For 10 crystals of space group R3m, we calculated density and volume per atom with SevenNet-0, using SevenNet 0.13.0. The results are given in the following table. These calculations say nothing about whether all of the crystals can be made, and some of them have so far been described only on paper.

| crystal | density (g/cm³) | volume per atom (Å³) |
|---|---|---|
| Mg4TeSe3 | 3.3 | 28.623 |
| Al4InCuS8 | 3.4 | 18.829 |
| Al2GaIn2P5 | 3.7 | 22.954 |
| MgCdTeS | 4.1 | 29.748 |
| BaSrNF | 5.0 | 21.602 |
| In7As6P | 5.2 | 29.114 |
| BaSnO2 | 5.5 | 21.888 |
| NaBiTeSe | 6.0 | 30.582 |
| HgPbTeSe | 6.6 | 38.725 |
| VWCN | 11.1 | 9.767 |

Comparing the density with the volume per atom across the table reveals no consistent pattern. For reference, the density equals the mean atomic mass over the volume per atom. If the mass is given in u and the volume in Å³, a factor of 1.6605 converts the result to g/cm³. Of all entries, Mg4TeSe3 shows the lowest density, 3.3 g/cm³, and VWCN the highest, 11.1 g/cm³.